### Drude plasma energy, c-axis product of resistivity and mean free path and density of crystals that contain tantalum

The table below lists the Drude plasma energy, c-axis product of resistivity and mean free path and density of 15 crystals that contain tantalum. I calculate all values with PBEsol in the unnamed plane-wave code.

```json
[
  {"crystal": "TaWGe (P3m1)", "Drude plasma energy (eV)": 4.459, "c-axis product of resistivity and mean free path (×10⁻¹⁶ Ω m²)": 12.53, "density (g/cm³)": 14.3},
  {"crystal": "TaWN2 (P-6m2)", "Drude plasma energy (eV)": 5.957, "c-axis product of resistivity and mean free path (×10⁻¹⁶ Ω m²)": 8.39, "density (g/cm³)": 15.8},
  {"crystal": "TaRe (P4/nmm)", "Drude plasma energy (eV)": 5.114, "c-axis product of resistivity and mean free path (×10⁻¹⁶ Ω m²)": 13.55, "density (g/cm³)": 19.1},
  {"crystal": "Ta2Nb3 (R-3m)", "Drude plasma energy (eV)": 7.346, "c-axis product of resistivity and mean free path (×10⁻¹⁶ Ω m²)": 5.61, "density (g/cm³)": 12.1},
  {"crystal": "TaNbVC3 (I4mm)", "Drude plasma energy (eV)": 5.726, "c-axis product of resistivity and mean free path (×10⁻¹⁶ Ω m²)": 21.26, "density (g/cm³)": 9.6},
  {"crystal": "Ta2RuN3 (P-62m)", "Drude plasma energy (eV)": 4.038, "c-axis product of resistivity and mean free path (×10⁻¹⁶ Ω m²)": 9.79, "density (g/cm³)": 12.9},
  {"crystal": "TaSiC2 (P-6m2)", "Drude plasma energy (eV)": 6.200, "c-axis product of resistivity and mean free path (×10⁻¹⁶ Ω m²)": 8.37, "density (g/cm³)": 8.3},
  {"crystal": "TaVN2 (P-6m2)", "Drude plasma energy (eV)": 3.014, "c-axis product of resistivity and mean free path (×10⁻¹⁶ Ω m²)": 15.59, "density (g/cm³)": 11.3},
  {"crystal": "Ta2W (I4/mmm)", "Drude plasma energy (eV)": 7.299, "c-axis product of resistivity and mean free path (×10⁻¹⁶ Ω m²)": 8.95, "density (g/cm³)": 17.9},
  {"crystal": "Ta2VMo3 (P4/mmm)", "Drude plasma energy (eV)": 7.748, "c-axis product of resistivity and mean free path (×10⁻¹⁶ Ω m²)": 7.44, "density (g/cm³)": 12.5},
  {"crystal": "Ta2Co (I4/mcm)", "Drude plasma energy (eV)": 3.735, "c-axis product of resistivity and mean free path (×10⁻¹⁶ Ω m²)": 12.53, "density (g/cm³)": 15.5},
  {"crystal": "TaMo2C2N (P-3m1)", "Drude plasma energy (eV)": 6.009, "c-axis product of resistivity and mean free path (×10⁻¹⁶ Ω m²)": 15.43, "density (g/cm³)": 11.0},
  {"crystal": "Ta2NbRu3 (P4/mmm)", "Drude plasma energy (eV)": 4.640, "c-axis product of resistivity and mean free path (×10⁻¹⁶ Ω m²)": 11.76, "density (g/cm³)": 13.5},
  {"crystal": "TaNb2Mo3 (P4/mmm)", "Drude plasma energy (eV)": 8.052, "c-axis product of resistivity and mean free path (×10⁻¹⁶ Ω m²)": 7.21, "density (g/cm³)": 11.1},
  {"crystal": "Ti2TaC2N (P-3m1)", "Drude plasma energy (eV)": 6.323, "c-axis product of resistivity and mean free path (×10⁻¹⁶ Ω m²)": 9.08, "density (g/cm³)": 8.6}
]
```

The Drude plasma energy and the c-axis product of resistivity and mean free path mostly run against each other. A higher Drude plasma energy usually comes with a smaller c-axis product of resistivity and mean free path. TaMo2C2N and Ta2RuN3 go against this: TaMo2C2N has the higher Drude plasma energy (6.009 eV against 4.038 eV), yet its c-axis product of resistivity and mean free path is larger, 15.43 ×10⁻¹⁶ Ω m² against 9.79 ×10⁻¹⁶ Ω m². One more counterexample involves Ta2Co and TaNbVC3. For Ta2Co the Drude plasma energy is 3.735 eV, and for TaNbVC3 it is 5.726 eV, so TaNbVC3 has the higher Drude plasma energy, but the c-axis product of resistivity and mean free path of TaNbVC3 (21.26 ×10⁻¹⁶ Ω m²) is larger than that of Ta2Co (12.53 ×10⁻¹⁶ Ω m²). TaNb2Mo3 has the highest Drude plasma energy in the table, 8.052 eV, and TaVN2 the lowest, 3.014 eV.